Maximum zone-centre phonon frequency without LO shift and shear modulus of crystals of space group Pmm2: calculated values

For 12 crystals of space group Pmm2, the maximum zone-centre phonon frequency without LO shift and shear modulus given here were obtained from calculations with PBEsol, performed in VASP.

```
crystal     max. phonon at Γ, no LO shift (cm⁻¹)  shear modulus (GPa)
NbMoN2                                       604                208.3
TiNbN2                                       581                186.9
Si7Ge                                        501                 60.6
AlGa5As4P2                                   390                 45.6
Al2In2Sb3P                                   384                 26.6
Al8BiAs7                                     375                 36.7
In4SbAsP2                                    303                 26.6
Mg3CdTe3Se                                   276                 12.7
MnCoNiPd                                     258                 83.2
Cd4Te3S                                      256                 14.8
InAg3                                        168                 24.4
CuAg5Sn2                                     167                 27.6
```

Of all the entries, NbMoN2 shows the highest shear modulus (208.3 GPa), while Mg3CdTe3Se shows the lowest shear modulus (12.7 GPa). The table shows a tendency for the shear modulus to increase along with the maximum zone-centre phonon frequency without LO shift, such that crystals with a higher maximum zone-centre phonon frequency without LO shift mostly have a higher shear modulus. Al2In2Sb3P and MnCoNiPd do not follow the tendency. The maximum zone-centre phonon frequency without LO shift is 384 cm⁻¹ for Al2In2Sb3P and 258 cm⁻¹ for MnCoNiPd, so higher for Al2In2Sb3P, while the shear modulus of Al2In2Sb3P (26.6 GPa) is lower than that of MnCoNiPd (83.2 GPa).